Results for crystals of space group P3m1: formation energy, density and volume per atom

For 10 crystals of space group P3m1, the formation energy, density and volume per atom were calculated with PBE using Quantum ESPRESSO, and the table gives the results.

| crystal | formation energy (eV/atom) | density (g/cm³) | volume per atom (Å³) |
|---|---|---|---|
| ScGa2B3N6 | −0.4965 | 4.53 | 9.19 |
| LiGaO2 | −1.8262 | 4.04 | 11.17 |
| NiPdSi | −0.4623 | 7.95 | 13.46 |
| Si3C | 0.2857 | 2.68 | 14.91 |
| ZnCdSe2 | −0.6338 | 5.24 | 26.58 |
| GePb2Se3 | −0.4304 | 7.26 | 27.58 |
| Ga4Sb3As | −0.1755 | 5.25 | 28.44 |
| Cd3Se2S | −0.6190 | 5.10 | 28.59 |
| AlSb2AsP2 | −0.0392 | 3.71 | 30.40 |
| SiSn3 | 0.1330 | 4.95 | 32.22 |

Across the table, the formation energy says little about the density.